Calculations with WC+SOC, performed in FLEUR MaX-R8.1, provide the density of states near the Fermi level and Fermi velocity of the 7 elemental crystals tabulated below. Prior to these calculations, the structures had been relaxed with PBEsol.

```
crystal        DOS within 0.2 eV of the Fermi level (states/eV per atom)  mean Fermi velocity (×10⁵ m/s)
Pt (hcp)                                                           1.612                             3.6
Mo (bcc)                                                           0.619                             8.0
Tc (hcp)                                                           0.963                             5.1
Al (P6_3/mmc)                                                      0.412                            13.1
Ge (P6_3/mmc)                                                      0.444                            12.4
Sb (Pm-3m)                                                         0.482                            15.5
Pd (P6_3/mmc)                                                      2.103                             2.4
```

As a rule, though not without exceptions, a higher Fermi velocity is accompanied by a lower density of states near the Fermi level. A counterexample is provided by Sb and Al. The former has the higher Fermi velocity, 15.5 ×10⁵ m/s as opposed to 13.1 ×10⁵ m/s, but the higher density of states near the Fermi level, 0.482 states/eV per atom as opposed to 0.412 states/eV per atom.